For 9 crystals that contain titanium, the elastic constant C12, shear modulus, maximum zone-centre phonon frequency without LO shift and density given below were calculated with LDA using the unnamed code.

| crystal | C12 (GPa) | shear modulus (GPa) | max. phonon at Γ, no LO shift (cm⁻¹) | density (g/cm³) |
|---|---|---|---|---|
| TiTaNbC3 (P3m1) | 158.8 | 225.79 | 674.39 | 9.478 |
| TiRuPb2O6 (P4/mmm) | 160.8 | 90.02 | 750.27 | 9.363 |
| BaLaTi2O6 (Fm-3m) | 122.0 | 112.63 | 766.63 | 6.536 |
| Sr2TiBiO6 (P4/mmm) | 135.7 | 78.48 | 777.05 | 6.523 |
| Sr2TiNbO6 (P4/mmm) | 158.5 | 109.45 | 778.81 | 5.669 |
| Cs2TiI5Br (I4mm) | 7.7 | 8.24 | 241.14 | 5.189 |
| Sc3TiN4 (Pm-3m) | 111.6 | 194.54 | 583.15 | 4.803 |
| TiCoNiSi6 (I4mm) | 110.1 | 82.37 | 429.64 | 4.537 |
| TiSnS4 (I-4) | 10.8 | 12.60 | 431.29 | 3.455 |

Comparing any two crystals, the one with the higher density usually has the higher elastic constant C12 too. For BaLaTi2O6 and Sr2TiNbO6, the density is 6.536 g/cm³ and 5.669 g/cm³, and the elastic constant C12 is 122.0 GPa and 158.5 GPa. Here the crystal with the higher density has the lower elastic constant C12, against the tendency. Averaged over the 4 crystals that contain oxygen, the elastic constant C12 is 144.2 GPa. For the remaining crystals the mean is 79.8 GPa. The elastic constant C12 ranges from 7.7 GPa for Cs2TiI5Br to 160.8 GPa for TiRuPb2O6.

Calculations of this kind do not show whether all of these crystals can be made. Some of them exist only on paper.